Calculated band gaps for crystals of space group P3m1 that contain oxygen

I ran LDA calculations in CP2K on 6 crystals of space group P3m1 that contain oxygen, and the table below collects their band gaps. I used structures that had already been relaxed with r2SCAN. Unlike the other columns, the mean atomic mass follows from the formula alone.

| crystal | band gap (eV) | mean atomic mass (u) |
|---|---|---|
| MgZnO2 | 1.62 | 30 |
| GaCuSeO | 0.00 | 57 |
| Zn8SO7 | 0.59 | 42 |
| GaAgO2 | 0.46 | 52 |
| MgCd2O3 | 0.15 | 50 |
| CdCu7O8 | 0.00 | 43 |

The band gap and the mean atomic mass tend to move in opposite directions in this table. GaAgO2 and CdCu7O8 do not fit the tendency. With 0.46 eV against 0.00 eV, GaAgO2 has the larger band gap, while its mean atomic mass of 52 u is higher than the 43 u of CdCu7O8.